Crystals of space group P3m1: calculated maximum zone-centre phonon frequency without LO shift and mean nearest-neighbour distance

For 14 crystals of space group P3m1, the table shows the maximum zone-centre phonon frequency without LO shift and mean nearest-neighbour distance. These were obtained from SevenNet-0 calculations in SevenNet 0.13.0. The column with the mean atomic mass is not a computed result. It is derived from the formula.

| crystal | max. phonon at Γ, no LO shift (cm⁻¹) | mean nearest-neighbour distance (Å) | mean atomic mass (u) |
|---|---|---|---|
| Li6Ga5Cd | 286 | 2.68 | 41.9 |
| In4As3P | 292 | 2.63 | 89.4 |
| Zn4As2S | 370 | 2.35 | 63.3 |
| Al2GaBAs4 | 539 | 2.34 | 54.3 |
| In2PN | 408 | 2.29 | 68.7 |
| GaB3Sb2As2 | 603 | 2.18 | 61.9 |
| FeNiO2 | 503 | 2.15 | 36.6 |
| GaIn3N4 | 581 | 2.10 | 58.8 |
| Y3Al2InN6 | 695 | 2.08 | 43.3 |
| Zn5GeO6 | 520 | 2.00 | 41.3 |
| NbSiC2 | 795 | 1.95 | 36.3 |
| HfSi2C3 | 835 | 1.94 | 45.1 |
| ScAl4BN6 | 1244 | 1.83 | 20.6 |
| AuBO2 | 1616 | 1.65 | 59.9 |

Most crystals with a higher maximum zone-centre phonon frequency without LO shift have a smaller mean nearest-neighbour distance. The rule is not strict. The tendency fails for GaB3Sb2As2 and Zn5GeO6. Of the two, GaB3Sb2As2 has the higher maximum zone-centre phonon frequency without LO shift, with 603 cm⁻¹ against 520 cm⁻¹. But the mean nearest-neighbour distance of GaB3Sb2As2 is larger: 2.18 Å against 2.00 Å. The maximum zone-centre phonon frequency without LO shift is highest for AuBO2, with 1616 cm⁻¹. It is lowest for Li6Ga5Cd, with 286 cm⁻¹.